The table below lists the Debye temperature and density of 19 crystals of space group Cm that contain phosphorus, as they were calculated with PET-OMat-S in UPET.

```
crystal        elastic Debye temperature (K)  density (g/cm³)
W2PN3                                 554.19           10.879
Ta2NbPO10                             477.59            6.426
TaNbP2                                470.49            8.679
Al5InP6                               470.11            2.777
TaNb5As3P3                            453.83            7.855
Al3Ga2In3P3N5                         446.35            4.678
Ta3NbAsP3                             422.79           10.180
TaVP2O10                              392.67            4.137
Ga8SbP7                               375.85            4.252
Al5InAs5P                             362.79            3.787
Al6Sb3AsP2                            335.55            3.567
Ga3In4AsP6                            322.18            4.526
AlGa3Sb2P2                            318.32            4.457
Al2Ga3Sb3AsP                          296.99            4.571
AlIn4BAs5P                            281.21            4.989
AlIn5As3P3                            277.14            4.721
In4SbP3                               254.62            4.864
Ga4BiSbAsP                            250.52            5.515
In6As5P                               245.20            5.202
```

Between the Debye temperature and the density, no clear relation could be made out for these crystals. The crystals TaNbP2 and Al5InP6 had nearly the same Debye temperature, 470.49 K and 470.11 K, but clearly different values of the density: 8.679 g/cm³ and 2.777 g/cm³. The 4 crystals that contain niobium had a mean density of 8.285 g/cm³, the others one of 4.861 g/cm³. Of all the crystals listed, W2PN3 had the highest density and Al5InP6 the lowest.